For 6 crystals of space group I-42m that contain tellurium, the Debye temperature, Poisson's ratio and band gap were calculated with PBEsol using VASP 6.6.1. The results are given in the table.

| crystal | elastic Debye temperature (K) | Poisson's ratio | band gap (eV) |
|---|---|---|---|
| NbCu3Te4 | 134 | 0.43 | 0.0 |
| AlCd2CuTe4 | 193 | 0.33 | 0.8 |
| NaAlCd2Te4 | 147 | 0.37 | 1.1 |
| AlCd2AuTe4 | 172 | 0.35 | 0.4 |
| Au2HgSiTe4 | 153 | 0.37 | 0.0 |
| AlCd2AgTe4 | 175 | 0.35 | 0.9 |

With 193 K, the Debye temperature of AlCd2CuTe4 is the highest in the set. With 134 K, that of NbCu3Te4 is the lowest. In general, the Debye temperature is lower where the Poisson's ratio is higher. Whether each of these crystals can be made is not determined by these calculations, and some are known only on paper.